## Films with (10-10) faces that contain zinc, with calculated band gap, surface energy and work function

Calculations with PBEsol in VASP gave the band gap, surface energy and work function of 9 films with (10-10) faces that contain zinc, which are collected in the table.

| crystal | crystal structure | film | band gap (eV) | surface energy (J/m²) | work function (eV) |
|---|---|---|---|---|---|
| Zn(10-10) | hcp | 11.3 Å | 0.00 | 0.8 | 4.345 |
| Mn2ZnO6(10-10) | P-31m | 12.4 Å | 0.00 | 0.4 | 7.018 |
| ZnCu(10-10) | R-3m | 3.8 Å | 0.00 | 1.3 | 4.346 |
| ZnAl2(10-10) | CdI2 type | 9.7 Å | 0.00 | 1.0 | 4.174 |
| MgZn2(10-10) | P6_3/mmc | 13.4 Å | 0.00 | 0.9 | 3.958 |
| ZnAu(10-10) | NiAs type | 10.2 Å | 0.00 | 0.7 | 4.291 |
| ZnNiSn2(10-10) | P-3m1 | 3.6 Å | 0.00 | 0.9 | 4.315 |
| ZnGeN2(10-10) | R-3m | 4.3 Å | 0.00 | 1.9 | 4.932 |
| ZnNiTe2(10-10) | P-3m1 | 11.0 Å | 0.00 | 0.4 | 4.788 |

The values of the work function and of the surface energy appear unrelated in this table.